Crystals of space group Fm-3m: band gap and maximum atomic spin moment

For 8 crystals of space group Fm-3m, the band gap and maximum atomic spin moment were calculated with PBEsol. The calculations were run in Quantum ESPRESSO 7.5, and the results are collected in the table below. Each crystal structure had first been relaxed using PBE. Not all of these crystals are necessarily possible to make. Calculations of this kind cannot show this, and some crystals exist only on paper.

| crystal | band gap (eV) | max. spin moment of an atom (μB) |
|---|---|---|
| ZrNiF6 | 1.20 | 1.7 |
| K2ReCl6 | 0.93 | 1.8 |
| K2ReBr6 | 0.85 | 1.9 |
| K2ReI6 | 0.69 | 2.0 |
| Ba2ZrFeO6 | 0.00 | 1.6 |
| TaRuPb2O6 | 0.00 | 0.6 |
| Ni3Ag | 0.00 | 0.6 |
| RbIn2MoF6 | 0.00 | 1.6 |

Where the band gap is larger, the maximum atomic spin moment is mostly larger too. ZrNiF6 and K2ReI6 run against this tendency. ZrNiF6 has the larger band gap (1.20 eV against 0.69 eV), yet its maximum atomic spin moment is smaller (1.7 μB against 2.0 μB). Among the 3 entries that contain rhenium, the mean band gap is 0.82 eV. Among the other entries, it is 0.24 eV. In the sequence K2ReCl6 0.93 eV, K2ReBr6 0.85 eV, K2ReI6 0.69 eV, each replacement down the group lowers the band gap.